The table below lists the maximum gap near the Fermi level, maximum shift of a host atom and outward shift of the neighbours of 12 barium vacancies, all calculated with PBEsol in Quantum ESPRESSO.

```
crystal,crystal structure,defect,max. gap near the Fermi level (eV),max. shift of a host atom (Å),mean outward shift of neighbours (Å)
BaMnO3,P6_3/mmc,"Ba vacancy (site 2 of 2), cell of 39 atoms",0.215,0.260,0.02
BaZnAsF,P4/nmm,"Ba vacancy, cell of 31 atoms",0.342,0.233,0.23
BaSnO3,cubic perovskite,"Ba vacancy, cell of 34 atoms",0.755,0.141,0.12
BaCdPF,P4/nmm,"Ba vacancy, cell of 31 atoms",1.249,0.266,0.27
BaS3,P-42_1m,"Ba vacancy, cell of 31 atoms",1.450,0.172,0.02
BaTiO3,P4mm,"Ba vacancy, cell of 29 atoms",2.021,0.089,0.04
BaCl2,Pnma,"Ba vacancy, cell of 23 atoms",2.492,2.147,-0.04
Ba3TiMoO8,R3m,"Ba vacancy (6-fold site), cell of 25 atoms",2.855,0.153,0.13
Ba2ZnGe2O7,P-42_1m,"Ba vacancy, cell of 23 atoms",3.275,0.434,0.22
BaZrO3,cubic perovskite,"Ba vacancy, cell of 34 atoms",3.311,0.149,0.13
Ba3CdF8,Pm,"Ba vacancy (site 1 of 3), cell of 23 atoms",5.013,0.365,0.22
BaAlBO3F2,P-62c,"Ba vacancy, cell of 47 atoms",6.306,0.143,0.12
```

With 6.306 eV, the Ba vacancy in BaAlBO3F2 shows the largest maximum gap near the Fermi level in the table, while the smallest maximum gap near the Fermi level, 0.215 eV, belongs to the Ba vacancy in BaMnO3. No clear relation between the outward shift of the neighbours and the maximum gap near the Fermi level is apparent in this table.